## Calculated change in volume per atom and distance to the site's neighbours for point defects in crystals that contain tin

The table covers 12 point defects in crystals that contain tin. For each one it lists the change in volume per atom and distance to the site's neighbours, as calculated in tblite 0.8.0 with GFN1-xTB.

```
crystal    crystal structure                                                                defect  change in volume (%)  mean distance to neighbours (Å)
Sn                  P6_3/mmc                                                              3.12% Sb                  -0.1                             2.82
Ge4Sn                  I-4m2                                                              12.5% Sb                   3.1                             2.71
Si3Sn                  P-4m2                                                                10% Bi                   0.7                             2.68
Ge3Sn                    R3m  Sb-doped, +0.5% biaxial strain in the (0001) plane, cell of 28 atoms                   0.6                             2.68
SiGe2Sn                 P3m1                                                              11.1% In                  -1.0                             2.67
Si3Ge9Sn4               P3m1                                                              8.33% In                  -0.6                             2.67
GeSn             zinc blende                                                              12.5% In                  -0.9                             2.65
Si2GeSn                 P3m1                                            As-doped, cell of 32 atoms                  -0.3                             2.59
SiSn                    R-3m                                                              12.5% Al                  -8.6                             2.55
Ge7Sn                   P3m1                                            As-doped, cell of 32 atoms                  -0.9                             2.54
Si4Sn                    R3m                                            Al-doped, cell of 40 atoms                   0.6                             2.49
Si7SnC8                   Cm                                                              7.14% Bi                   2.2                             2.18
```

If we sort the table by distance to the site's neighbours, Sn with 3.12% Sb comes out on top with 2.82 Å and Si7SnC8 with 7.14% Bi at the bottom with 2.18 Å. Sorting the table by distance to the site's neighbours does not put the change in volume per atom in any recognisable order. With 2.55 Å and 2.54 Å, SiSn with 12.5% Al and As-doped Ge7Sn are almost equal in distance to the site's neighbours, yet the change in volume per atom is -8.6 % for SiSn with 12.5% Al and -0.9 % for As-doped Ge7Sn.